A table of density and volume per atom for crystals of space group I4/mmm

The table below collects the density and volume per atom for 12 crystals of space group I4/mmm, computed with SevenNet-l3i5 in SevenNet. Mean atomic mass is different: there is no calculation behind it, just the chemical formula.

| crystal | density (g/cm³) | mean atomic mass (u) | volume per atom (Å³) |
|---|---|---|---|
| Li4CuF5 | 3.2 | 18.63 | 9.60 |
| Sr2TiO4 | 4.9 | 41.01 | 13.97 |
| La | 6.1 | 138.91 | 37.56 |
| Ba2RuO4 | 6.6 | 62.82 | 15.87 |
| Al10CuPt4 | 7.1 | 74.25 | 17.26 |
| Al3W | 7.3 | 66.20 | 15.11 |
| AlCu7 | 8.1 | 58.98 | 12.14 |
| HfTi2CN2 | 8.1 | 52.37 | 10.67 |
| NiCu2 | 9.0 | 61.93 | 11.43 |
| HfCo2Ge2 | 10.0 | 88.32 | 14.63 |
| AgRe4 | 18.0 | 170.54 | 15.75 |
| NiPt2 | 18.1 | 149.62 | 13.72 |

On the whole, volume per atom and mean atomic mass go up together, in the sense that crystals whose volume per atom is larger mostly have a higher mean atomic mass. Take Ba2RuO4 and NiPt2, though. The volume per atom of Ba2RuO4 is larger, 15.87 Å³ to 13.72 Å³, but its mean atomic mass, at 62.82 u, is lower than the 149.62 u of NiPt2.

Look also at Sr2TiO4 and NiCu2. With 13.97 Å³ against 11.43 Å³, Sr2TiO4 has the larger volume per atom, but its mean atomic mass of 41.01 u is lower than the 61.93 u of NiCu2, so this pair breaks the tendency as well. Look at Sr2TiO4 and NiPt2. Their volume per atom is nearly the same (13.97 Å³, 13.72 Å³), but the mean atomic mass is not: 41.01 u for Sr2TiO4, 149.62 u for NiPt2.